Table below has 10 crystals of space group P-6m2 that contain tellurium. Columns: elastic constant C44 and lattice parameter a. All values calculated with rev-vdW-DF2 in VASP 6.6.1.

```
crystal     C44 (GPa)  a (Å)
ReWTe4             21   3.59
WMoTe2S2           21   3.34
WMoTe4             21   3.53
NbWTe4             20   3.60
WMo3Te6Se2         19   3.48
MoTeSe             19   3.42
TaWTe4             18   3.62
GaTe               10   4.11
AlInTe2             8   4.21
GaInTe2             8   4.22
```

As lattice parameter a goes up, elastic constant C44 mostly goes down. A few rows do not fit. Not all pairs follow. For ReWTe4, lattice parameter a is 3.59 Å and elastic constant C44 is 21 GPa. For MoTeSe, lattice parameter a is 3.42 Å and elastic constant C44 is 19 GPa. So the larger lattice parameter a comes with the higher elastic constant C44 here. Split the table. The 6 crystals that contain tungsten have a mean elastic constant C44 of 20 GPa. The remaining ones have 11 GPa.